Maximum zone-centre phonon frequency without LO shift and elastic constant C44 of crystals that contain germanium

Here we turn to 11 crystals that contain germanium, whose maximum zone-centre phonon frequency without LO shift and elastic constant C44 were calculated with PET-OMat-S. All calculations were made in UPET 0.3.1, and the table below sets out the results.

| crystal | structure | max. phonon at Γ, no LO shift (cm⁻¹) | C44 (GPa) |
|---|---|---|---|
| Si4GeC5 | R3m | 904 | 150 |
| Hf4AlGeC2 | P-6m2 | 585 | 105 |
| MoGe2C3 | P6_3mc | 673 | 63 |
| IrRu3Ge4 | R3 | 286 | 45 |
| Ni2RuGe | Heusler | 197 | 36 |
| ZrFe6Ge4 | R-3m | 310 | 34 |
| MnFeAgGe | F-43m | 202 | 32 |
| Pd4SiGe3 | R3 | 284 | 25 |
| NiRuGe4 | R-3m | 197 | 25 |
| NiPd2IrGe2 | P4/nmm | 276 | 18 |
| CrFeGe | P6_3/mmc | 282 | 10 |

If we separate the 3 crystals that contain carbon from the rest, the mean maximum zone-centre phonon frequency without LO shift is 721 cm⁻¹ in the first group and 254 cm⁻¹ in the second. Crystals with a higher maximum zone-centre phonon frequency without LO shift tend to have a higher elastic constant C44 as well, though the rule is not without exceptions. One departure from the rule is found in Pd4SiGe3, whose maximum zone-centre phonon frequency without LO shift of 284 cm⁻¹ is higher than the 197 cm⁻¹ of Ni2RuGe, while its elastic constant C44 of 25 GPa is lower than the 36 GPa of Ni2RuGe.